**Results for nitrogen-doped crystals: maximum gap near the Fermi level and maximum atomic spin moment**

This table summarises the maximum gap near the Fermi level and maximum atomic spin moment of 11 nitrogen-doped crystals. Each value comes from a PBEsol calculation run in SIESTA. Before these calculations, all structures had been relaxed with r2SCAN.

```
crystal      crystal structure                     defect  max. gap near the Fermi level (eV)  max. spin moment of an atom (μB)
GeO2                    rutile  N-doped, cell of 24 atoms                                 0.6                              0.71
MgZn2O3                   P3m1  N-doped, cell of 24 atoms                                 1.1                              0.61
In2Ge2O7                  C2/m  N-doped, cell of 33 atoms                                 1.1                              0.73
MgGeSnO5                  Amm2  N-doped, cell of 48 atoms                                 1.1                              0.79
Nb4Ag2O11                  R3c  N-doped, cell of 34 atoms                                 1.7                              0.39
ScZnGaO4                   R3m  N-doped, cell of 28 atoms                                 1.9                              0.60
Ba3SrMo4O16                 P1  N-doped, cell of 48 atoms                                 2.6                              0.66
BaWO4                   I4_1/a  N-doped, cell of 24 atoms                                 3.2                              0.66
LuScAl2O6                P-3m1  N-doped, cell of 30 atoms                                 3.3                              0.60
Li3ClO                   Pm-3m  N-doped, cell of 40 atoms                                 3.8                              0.75
SiO2                    P3_221  N-doped, cell of 27 atoms                                 4.2                              0.70
```

At 4.2 eV, the maximum gap near the Fermi level of N-doped SiO2 is the largest in the set. At the other end, N-doped GeO2 has a maximum gap near the Fermi level of 0.6 eV. The maximum atomic spin moment does not appear to follow the maximum gap near the Fermi level in any consistent way here. The 3 crystals that contain germanium have a mean maximum gap near the Fermi level of 0.9 eV, compared with 2.7 eV for the rest.